Below are the band gap, Young's modulus and bulk modulus of 6 crystals that contain hafnium, all computed with PBE+D3(BJ) using VASP 6.6.1.

| crystal | structure | band gap (eV) | Young's modulus (GPa) | bulk modulus (GPa) |
|---|---|---|---|---|
| ZrHf2Se5S | P3m1 | 0.234 | 66 | 37.56 |
| HfTeS | R3m | 0.000 | 32 | 32.96 |
| ZrHf2S6 | C2/m | 0.767 | 69 | 39.99 |
| HfTaSe3S | P3m1 | 0.000 | 73 | 40.97 |
| ZrHfSe3S | Pm | 0.262 | 65 | 36.95 |
| HfTaSe4 | P-6m2 | 0.000 | 78 | 46.54 |

There is no clear link between Young's modulus and band gap here. Of the crystals, 3 contain zirconium. Their mean band gap is 0.421 eV, against 0.000 eV for the others.